This table collects calculated Fermi velocity and density of states near the Fermi level for 11 crystals that contain niobium, obtained with PBEsol+SOC in VASP 6.6.1. A prior relaxation with r2SCAN provided the crystal structures for these calculations. Unlike the other columns, the mean atomic mass comes directly from the formula, not from the calculations.

```
crystal   structure  mean atomic mass (u)  mean Fermi velocity (×10⁵ m/s)  DOS within 0.2 eV of the Fermi level (states/eV per atom)
NbAlRhW        P4mm                101.66                            2.82                                                      0.759
NbCu2Pt      P4/mmm                103.77                            2.89                                                      1.195
NbPtRh2      P4/mmm                123.45                            3.62                                                      0.676
NbAlRhRu       P4mm                 80.97                            3.98                                                      0.643
NbRu2        I4/mmm                 98.35                            4.26                                                      0.813
NbPtRu2      P4/mmm                122.53                            4.36                                                      0.813
NbPtMo2      P4/mmm                119.97                            4.78                                                      1.030
ZrNbCN          R3m                 52.54                            6.55                                                      0.337
ZrNbC2       P4/mmm                 52.04                            6.58                                                      0.322
TaNbCN          R3m                 74.97                            7.65                                                      0.287
NbMo      CsCl type                 94.43                            8.43                                                      0.575
```

Most crystals with a higher density of states near the Fermi level also show a higher mean atomic mass, although the pattern is not strict. The tendency does not hold for NbCu2Pt and NbPtRh2. With 1.195 states/eV per atom against 0.676 states/eV per atom, NbCu2Pt leads in density of states near the Fermi level, while its mean atomic mass of 103.77 u is lower than the 123.45 u of NbPtRh2. The mean density of states near the Fermi level is 0.315 states/eV per atom among the 3 crystals that contain carbon and 0.813 states/eV per atom among the others.